# Maximum shift of a host atom and outward shift of the neighbours for point defects in crystals that contain oxygen

The table below covers 9 point defects in crystals that contain oxygen. For each one it gives the maximum shift of a host atom and outward shift of the neighbours as I computed them with rigid-ion Morse in LAMMPS 22 Jul 2025.

```
crystal  crystal structure                                                                         defect  max. shift of a host atom (Å)  mean outward shift of neighbours (Å)
SnSiO4                Cmmm     Si-on-Sn antisite, −1% biaxial strain in the (001) plane, cell of 24 atoms                          0.184                                 -0.14
GeSn3O8               Immm                              Ge-on-Sn antisite (site 2 of 2), cell of 24 atoms                          0.094                                 -0.09
SiGeO4              Pmn2_1                                            Si-on-Ge antisite, cell of 48 atoms                          0.046                                 -0.04
Mg3ZnO4               Cmmm                              Zn-on-Mg antisite (site 2 of 2), cell of 32 atoms                          0.017                                 -0.01
MgZnO2              P4/mmm  Mg-on-Zn antisite, −0.75% biaxial strain in the (001) plane, cell of 32 atoms                          0.015                                  0.01
MgZn5O6               P3m1                              Mg-on-Zn antisite (site 1 of 5), cell of 36 atoms                          0.025                                  0.02
MgZn4O5                I-4                                            Mg-on-Zn antisite, cell of 40 atoms                          0.025                                  0.02
Mn2NiO3              P-3m1                                            Mn-on-Ni antisite, cell of 48 atoms                          0.043                                  0.04
ZrTi3O8               Cmmm                              Zr-on-Ti antisite (site 1 of 2), cell of 48 atoms                          0.118                                  0.10
```

Of all the entries, the Si-on-Sn antisite in SnSiO4 comes out with the largest maximum shift of a host atom (0.184 Å), while the smallest maximum shift of a host atom belongs to the Mg-on-Zn antisite in MgZnO2 (0.015 Å). In this set, the maximum shift of a host atom and the outward shift of the neighbours don't seem to be connected in any obvious way. Taking only the 4 crystals that contain zinc, the average maximum shift of a host atom is 0.021 Å. The remaining crystals average 0.097 Å.